I ran SevenNet-0 calculations in SevenNet 0.13.0 for 9 crystals that contain sulfur and collected their volume per atom and elastic constant C12 in the table below. The column with the mean atomic mass comes from the formula alone.

```
crystal     structure  volume per atom (Å³)  C12 (GPa)  mean atomic mass (u)
Zn3TeS2            R3                  23.2       47.1                 64.64
Mg3HgS4          P3m1                  24.1       42.1                 50.22
CaHgSO         P6_3mc                  20.5       50.8                 72.18
Zn2CdHgS4        P3m1                  23.3       44.9                 71.50
MgHg5Se3S3       P3m1                  28.3       38.7                113.36
Na2TaNbS6          R3                  22.6       39.2                 51.22
BaHfSO2        P4/mmm                  18.2      128.2                 75.98
Sr2ZrGeS6       P-3m1                  24.2       33.6                 53.15
GaInS3            R3c                  21.5       74.5                 56.14
```

BaHfSO2 has the highest elastic constant C12 in the table, at 128.2 GPa, and Sr2ZrGeS6 the lowest elastic constant C12, at 33.6 GPa. Sorting the table by elastic constant C12 puts most crystals in roughly the reverse order by volume per atom, so a higher elastic constant C12 usually means a smaller volume per atom.

I find that Zn2CdHgS4 and Na2TaNbS6 break the tendency. Zn2CdHgS4 has the higher elastic constant C12 (44.9 GPa to 39.2 GPa), while its volume per atom, 23.3 Å³, is larger than that of Na2TaNbS6, 22.6 Å³. I compared MgHg5Se3S3 and Na2TaNbS6: the elastic constant C12 is 38.7 GPa for MgHg5Se3S3 and 39.2 GPa for Na2TaNbS6, nearly equal, while the volume per atom is 28.3 Å³ for MgHg5Se3S3 and 22.6 Å³ for Na2TaNbS6.